Calculated values of band gaps for 8 crystals of space group I-4m2 follow. Method: PBE. Program: Elk. The structures used here are those relaxed with PBEsol. Mean atomic mass is derived from composition and is not a calculated result.

| crystal | mean atomic mass (u) | band gap (eV) |
|---|---|---|
| Ga3As2N | 62.17 | 0.000 |
| AlGa2Sb3 | 88.62 | 0.408 |
| Si2PbC3 | 49.90 | 1.134 |
| ZrHfSe4 | 97.60 | 0.000 |
| Si2SnC3 | 35.15 | 1.151 |
| HfTiO4 | 48.39 | 2.289 |
| AlIn2Sb2N | 85.69 | 0.000 |
| Si2GeC3 | 27.47 | 1.438 |

Where the band gap is larger, the mean atomic mass is mostly lower. The tendency fails for AlGa2Sb3 compared with Ga3As2N: band gap 0.408 eV against 0.000 eV, yet mean atomic mass 88.62 u against 62.17 u, so its mean atomic mass is higher despite its larger band gap. Series with one element going down a group: Si2GeC3 1.438 eV, Si2SnC3 1.151 eV, Si2PbC3 1.134 eV. The band gap falls throughout.